Values of band gap, ionisation energy and electron affinity for single layers

Below are 9 single layers with their band gap, ionisation energy and electron affinity. The values come from calculations with WC, run in SIESTA. Before these calculations, all crystal structures had been relaxed with PBEsol.

\begin{tabular}{lrrr}
\hline
crystal & band gap (eV) & ionisation energy (eV) & electron affinity (eV) \\
\hline
SiP & 1.7 & 5.6 & 3.91 \\
W3MoSe8 & 1.7 & 5.3 & 3.67 \\
MoSe2 & 1.6 & 5.5 & 3.85 \\
Si3As2P & 1.5 & 5.3 & 3.85 \\
Bi2Sb2Te2SeS3 & 1.1 & 5.9 & 4.89 \\
MgNiBr3Cl & 0.9 & 6.2 & 5.28 \\
GeSn2Se4S2 & 0.6 & 5.9 & 5.38 \\
Ge3Sn3Se8S4 & 0.4 & 5.8 & 5.43 \\
Ge5SnSe8S4 & 0.2 & 5.7 & 5.53 \\
\hline
\end{tabular}

Most pairs of crystals follow one pattern. The one with the higher ionisation energy also has the larger electron affinity. An exception is MgNiBr3Cl. It has a higher ionisation energy than Ge5SnSe8S4 (6.2 eV and 5.7 eV), yet a smaller electron affinity (5.28 eV and 5.53 eV).